### Calculated density and density of states near the Fermi level for crystals that contain silicon

For 11 crystals that contain silicon, we calculated the density and density of states near the Fermi level with PBEsol, using VASP 6.6.1. The results are collected in the table that follows. The mean atomic mass was not computed in the calculations but derived from the formula.

```
crystal	density (g/cm³)	mean atomic mass (u)	DOS within 0.2 eV of the Fermi level (states/eV per atom)
NiPdSi2 (P2_1)	7.28	55.32	0.295
ZrSi3Ge4 (Pmm2)	4.20	58.25	0.190
Ru2SiGe (Pmc2_1)	9.05	75.71	0.709
CuSi (CsCl type)	5.81	45.82	0.393
Ta3MoSi2 (Fmm2)	12.45	115.83	0.790
Ni2IrSi6 (Immm)	6.43	53.12	0.157
TaSi3SnC3 (P3m1)	6.35	52.49	0.501
SiSn (Iba2)	5.05	73.40	0.228
CoPt3SiGe3 (Pm)	12.37	111.27	0.313
W3Si5Ge (Cm)	10.35	84.95	0.103
CoPdSi2Ge2 (R-3m)	6.75	61.13	0.267
```

The density ranges from 4.20 g/cm³ for ZrSi3Ge4 up to 12.45 g/cm³ for Ta3MoSi2. Crystals with a higher density tend to have a higher mean atomic mass as well.

Compare NiPdSi2 and SiSn: the density is higher for NiPdSi2 (7.28 g/cm³, against 5.05 g/cm³), while the mean atomic mass is lower (55.32 u, against 73.40 u). At first it may seem odd that SiSn is less dense than NiPdSi2 while having the heavier atoms. The reason is that each atom takes up more room, 24.1 Å³ compared with 12.6 Å³, and that more than offsets the extra mass. TaSi3SnC3 and ZrSi3Ge4 also go against the trend. Although TaSi3SnC3 has the higher density of the two (6.35 g/cm³ versus 4.20 g/cm³), the mean atomic mass of TaSi3SnC3 is lower: 52.49 u, compared with 58.25 u for ZrSi3Ge4. Heavier atoms would normally point to a higher density, but ZrSi3Ge4 is less dense than TaSi3SnC3 all the same. Its atoms simply take up more space, 23.0 Å³ each rather than 13.7 Å³.